Calculated values of band gap and formation energy for a set of crystals that contain magnesium

This table collects 8 crystals that contain magnesium. Their band gap and formation energy were calculated with GPAW at the PBE level. The mean atomic mass column needs no calculation of its own, since the formula fixes it.

```
crystal	structure	band gap (eV)	mean atomic mass (u)	formation energy (eV/atom)
Y3Mg4Sc	Im-3m	0.0	51	-0.08
MgZn2Se2S	P-3m1	0.0	58	-0.69
MgAg2	C2/m	0.0	80	-0.14
Mg4CuAu3Sn4	P-43m	0.0	102	-0.39
Mg2Ni	I4/mcm	0.0	36	-0.17
MgCd2Te3	I-4m2	1.1	105	-0.60
MgZn2O3	C222	1.5	34	-1.81
Mg3Al2S6	Pnnm	3.4	29	-1.27
```

Among the crystals in the table, Y3Mg4Sc has the highest formation energy at −0.08 eV/atom, and MgZn2O3 has the lowest at −1.81 eV/atom. As a rule of thumb for this set, the larger the band gap, the lower the formation energy, with some exceptions. An example that goes the other way: the band gap of MgCd2Te3 (1.1 eV) is larger than that of MgZn2Se2S (0.0 eV), and still MgCd2Te3 has a higher formation energy, −0.60 eV/atom compared with −0.69 eV/atom.

Band gaps calculated with PBE are usually smaller than measured ones.